Computed mean nearest-neighbour distance and surface energy of films that contain strontium

Using MACE with MACE-MPA-0, the mean nearest-neighbour distance and surface energy were calculated for 13 films that contain strontium, and the table below presents them side by side.

```
crystal	crystal structure	film	mean nearest-neighbour distance (Å)	surface energy (J/m²)
BaSrO2(110)	P4/mmm	5.4 Å	2.4958	0.3
SrAl2InSb(11-20)	P3m1	4.5 Å	2.9060	0.5
SrCd2SbP(11-20)	P3m1	9.0 Å	2.7928	0.5
SrZn2SbAs(11-20)	P3m1	8.7 Å	2.7019	0.5
BaSrPI(11-20)	R3m	9.2 Å	3.0952	0.5
SrCu2Sb2(100)	P4/nmm	6.9 Å	2.7663	0.6
Sr3P4(010)	Fdd2	4.3 Å	2.5799	0.6
SrCu2O3(100)	Cmmm	7.8 Å	2.0015	0.7
SrAs2O6(11-20)	P-31m	4.9 Å	1.8429	0.7
Sr2Cu3O5(100)	Cmmm	5.8 Å	2.0275	0.8
Sr2ZrHfO6(100)	I4/m	5.7 Å	2.1007	0.9
BaSrHfTiO6(100)	I-4	11.4 Å	2.0798	1.0
SrZrO3(001)	Pnma	11.5 Å	2.1447	1.0
```

BaSrPI(11-20) stands out with a mean nearest-neighbour distance of 3.0952 Å, the largest in the table, while the mean nearest-neighbour distance of SrAs2O6(11-20), at 1.8429 Å, is the smallest. Crystals with a higher surface energy tend to have a smaller mean nearest-neighbour distance, although this is a tendency rather than a strict rule. SrZrO3(001) and SrCu2O3(100) run against this tendency. SrZrO3(001) has the higher surface energy (1.0 J/m² against 0.7 J/m²), while its mean nearest-neighbour distance of 2.1447 Å is larger than the 2.0015 Å of SrCu2O3(100).